Work function and mean nearest-neighbour distance in films with (10-11) faces that contain tellurium, calculated values

The work function and mean nearest-neighbour distance of 6 films with (10-11) faces that contain tellurium are given below. Each value is a calculated result. The calculations used PBEsol in the unnamed code.

```
crystal             crystal structure                     film  work function (eV)  mean nearest-neighbour distance (Å)
SnSb2Te2S2(10-11)                R-3m                    3.5 Å                4.61                               2.6621
Ag4Te3(10-11)                    R-3m                    7.2 Å                5.06                               2.6712
GeBi2Te2Se2(10-11)               R-3m                   10.7 Å                4.58                               2.7647
GeSb2Te4(10-11)                  R-3m                    7.3 Å                4.86                               2.8171
Te(10-11)                           –  10 Å, Te at the surface                4.38                               2.8874
In4Te3(10-11)                    R-3m                   11.1 Å                4.23                               2.9847
```

Crystals with a larger work function mostly have a smaller mean nearest-neighbour distance. This is a tendency, not a strict rule. Compare Ag4Te3(10-11) with SnSb2Te2S2(10-11). The work function is larger for Ag4Te3(10-11), at 5.06 eV against 4.61 eV. The mean nearest-neighbour distance of Ag4Te3(10-11), 2.6712 Å, is nevertheless larger than that of SnSb2Te2S2(10-11), 2.6621 Å. The largest mean nearest-neighbour distance belongs to In4Te3(10-11), with 2.9847 Å. The smallest belongs to SnSb2Te2S2(10-11), with 2.6621 Å.